A data brief on crystals of space group Imm2: maximum zone-centre phonon frequency without LO shift, minimum optical phonon frequency, volume per atom and density

Listed here are 8 crystals of space group Imm2 together with their maximum zone-centre phonon frequency without LO shift, minimum optical phonon frequency, volume per atom and density. The values come from PET-OMAD-S calculations run in UPET.

| crystal | max. phonon at Γ, no LO shift (cm⁻¹) | min. optical phonon at Γ (cm⁻¹) | volume per atom (Å³) | density (g/cm³) |
|---|---|---|---|---|
| Hf3Ti3N8 | 828 | -123.26 | 11.8 | 7.9 |
| Zn2PbTe2Se | 187 | 26.10 | 31.1 | 6.0 |
| ZnCd4Te3Se2 | 188 | 30.20 | 30.5 | 5.8 |
| Si2GeSn3 | 336 | 45.42 | 27.3 | 4.9 |
| Si4Ge5Sn | 392 | 50.41 | 22.5 | 4.4 |
| Al2InAsN2 | 646 | 96.83 | 15.2 | 4.9 |
| TaNbSbAs | 273 | 112.93 | 18.9 | 10.3 |
| VWN2 | 633 | 261.03 | 9.3 | 11.8 |

Of all entries, VWN2 shows the smallest volume per atom, 9.3 Å³, while Zn2PbTe2Se shows the largest, 31.1 Å³. In most cases, a crystal whose volume per atom is larger has a lower maximum zone-centre phonon frequency without LO shift.

The trend does not hold for Hf3Ti3N8 and VWN2. Although Hf3Ti3N8 has a larger volume per atom (11.8 Å³ versus 9.3 Å³), its maximum zone-centre phonon frequency without LO shift is higher, at 828 cm⁻¹ compared with 633 cm⁻¹. The mean volume per atom is 12.1 Å³ among the 3 crystals that contain nitrogen and 26.1 Å³ among those that do not. When reading the phonon frequencies in this table, treat a negative value as an imaginary frequency. It indicates that this form of the structure is not stable.